### Longitudinal speed of sound, mean nearest-neighbour distance, minimum direct gap and minimum optical phonon frequency of crystals that contain zinc

Below are longitudinal speed of sound, mean nearest-neighbour distance, minimum direct gap and minimum optical phonon frequency of 9 crystals that contain zinc, calculated with LDA using SIESTA.

| crystal | longitudinal speed of sound (km/s) | mean nearest-neighbour distance (Å) | minimum direct gap (eV) | min. optical phonon at Γ (cm⁻¹) |
|---|---|---|---|---|
| Mg2ZnCdO4 (R-3m) | 7.13 | 2.13 | 2.014 | 102.31 |
| Mg2ZnCdO4 (P4/mmm) | 7.17 | 2.17 | 2.541 | 117.39 |
| MgZn2SeS2 (I-4m2) | 5.25 | 2.35 | 2.137 | 64.16 |
| ZnHgS2 (P6_3mc) | 3.98 | 2.37 | 0.478 | 24.09 |
| MgZnSe2 (Pmc2_1) | 4.45 | 2.47 | 1.952 | 47.08 |
| MgZnAsI (P3m1) | 3.00 | 2.49 | 0.481 | 26.42 |
| Zn3Te2Se (Imm2) | 3.94 | 2.51 | 1.100 | 48.57 |
| CsZn4AsP2 (P4/mmm) | 4.15 | 2.56 | 0.297 | 38.78 |
| ZnCd2Hg2Te5 (Imm2) | 3.20 | 2.74 | 0.173 | 17.42 |

On the whole, longitudinal speed of sound follows minimum optical phonon frequency: where the minimum optical phonon frequency is higher, the longitudinal speed of sound tends to be higher. Zn3Te2Se and CsZn4AsP2 go against this: Zn3Te2Se has the higher minimum optical phonon frequency of the two (48.57 cm⁻¹ against 38.78 cm⁻¹), yet its longitudinal speed of sound is lower, 3.94 km/s against 4.15 km/s. Averaged over the 3 crystals that contain cadmium, the longitudinal speed of sound is 5.83 km/s. The remaining crystals average 4.13 km/s. Of all entries, Mg2ZnCdO4 (P4/mmm) has the highest longitudinal speed of sound (7.17 km/s) and MgZnAsI the lowest (3.00 km/s).